The table lists the minimum optical phonon frequency, density and maximum zone-centre phonon frequency without LO shift of 10 crystals of three elements, calculated with AM05 in VASP.

| crystal | structure | min. optical phonon at Γ (cm⁻¹) | density (g/cm³) | max. phonon at Γ, no LO shift (cm⁻¹) |
|---|---|---|---|---|
| CaZrO3 | P4mm | 70.14 | 4.2 | 591 |
| Ge2TeSe | P4/mmm | -105.29 | 6.1 | 96 |
| MnRh2Ge | Heusler | 165.24 | 10.3 | 248 |
| MgSc2C2 | P-6m2 | 108.95 | 3.0 | 595 |
| TiTaNb2 | P4mm | 96.62 | 9.9 | 234 |
| Ga2NiPt | P4/mmm | 74.28 | 12.3 | 227 |
| TaNbRu2 | P4/mmm | 109.91 | 12.8 | 208 |
| MnPtSb | half-Heusler | 169.34 | 10.7 | 181 |
| YNbO4 | P-4m2 | -195.92 | 6.0 | 644 |
| ZrSiO4 | I4_1/amd | 133.68 | 4.6 | 997 |

The maximum zone-centre phonon frequency without LO shift mostly falls as the density rises: a higher density tends to mean a lower maximum zone-centre phonon frequency without LO shift. Ga2NiPt and Ge2TeSe run against this: Ga2NiPt has the higher density (12.3 g/cm³ against 6.1 g/cm³), yet its maximum zone-centre phonon frequency without LO shift is higher (227 cm⁻¹ against 96 cm⁻¹). For the 3 crystals that contain oxygen, the mean density is 4.9 g/cm³. For the rest it is 9.3 g/cm³.

Where the table shows a negative frequency, read it as an imaginary frequency: the structure is not stable in this form.